The table lists surface energy and mean nearest-neighbour distance for 7 films with (10-10) faces. We compute all values with PET-MAD-S 1.6 in UPET.

```
crystal          crystal structure    film  surface energy (J/m²)  mean nearest-neighbour distance (Å)
Ti2NbAl3(10-10)              P-3m1  11.7 Å                  2.114                                 2.65
Mg5Pb(10-10)                 P-62m  19.3 Å                  0.771                                 3.15
BN(10-10)                 wurtzite  13.3 Å                  2.159                                 1.52
TaW2(10-10)              CdI2 type   3.9 Å                  3.396                                 2.49
VBe2(10-10)               P6_3/mmc  11.3 Å                  2.969                                 2.24
GaSe(10-10)              NiAs type  13.0 Å                  0.264                                 2.67
InBi(10-10)              NiAs type   3.6 Å                  0.383                                 3.05
```

For the surface energy, TaW2(10-10) leads the table with 3.396 J/m², and GaSe(10-10) comes last with 0.264 J/m². The table shows the mean nearest-neighbour distance mostly running against the surface energy: higher surface energy, smaller mean nearest-neighbour distance. Not every pair follows the pattern. For Mg5Pb(10-10) and GaSe(10-10), the surface energies are 0.771 J/m² and 0.264 J/m², so Mg5Pb(10-10) has the higher surface energy, yet the mean nearest-neighbour distances are 3.15 Å and 2.67 Å, and the mean nearest-neighbour distance of Mg5Pb(10-10) is the larger one.